Calculated with HSE06 in the unnamed plane-wave code, the net spin moment per atom and formation energy of 11 crystals of two elements are collected in the table below. Mean atomic mass in the table comes from the chemical formula, not from the calculations.

```
crystal  structure  net moment per atom (μB)  mean atomic mass (u)  formation energy (eV/atom)
Ni2Rh7       P-31m                       0.5                    93                       -0.06
Gd2O3        P-3m1                       2.8                    72                       -3.51
VRh      CsCl type                       1.0                    77                       -0.51
VPt      CsCl type                       1.5                   123                       -0.58
FeCo     CsCl type                       2.5                    57                       -0.45
Fe7Ni        Fm-3m                       2.8                    56                        0.03
TiAl5          R32                       0.2                    30                       -0.22
MnFe7        Fm-3m                       3.2                    56                        0.08
VCo      CsCl type                       1.0                    55                       -0.30
Ti3Ag5        Amm2                       0.5                    85                        0.11
Fe3As        Pm-3n                       2.3                    61                       -0.15
```

The largest net spin moment per atom in the table belongs to MnFe7 (3.2 μB), the smallest to TiAl5 (0.2 μB). Across these crystals, mean atomic mass shows no clear dependence on net spin moment per atom.